For 12 crystals of space group P4/mmm that contain tungsten, the table gives the lattice parameter a and density of states near the Fermi level as calculated with PBEsol in SIESTA.

| crystal | a (Å) | DOS within 0.2 eV of the Fermi level (states/eV per atom) |
|---|---|---|
| Ti3Cu2W | 3.1432 | 1.2 |
| MgPt2W | 2.7951 | 0.5 |
| Ti3Ru2W | 3.0682 | 0.6 |
| Al5RhWMo | 3.8188 | 0.7 |
| TiAl2W | 2.7348 | 0.7 |
| TaCo6W | 3.5696 | 1.0 |
| Ti2AlW | 3.2288 | 0.6 |
| TiTaAl5W | 3.8968 | 0.6 |
| Ti3Zn2W | 3.1712 | 0.8 |
| Ti3Al2W | 3.2166 | 0.7 |
| AlCo2W | 2.7049 | 0.5 |
| CrWO6 | 3.7200 | 0.4 |

At the top of the range for lattice parameter a stands TiTaAl5W with 3.8968 Å. At the bottom stands AlCo2W with 2.7049 Å. Sorting by density of states near the Fermi level does not bring the lattice parameter a values into any clear order.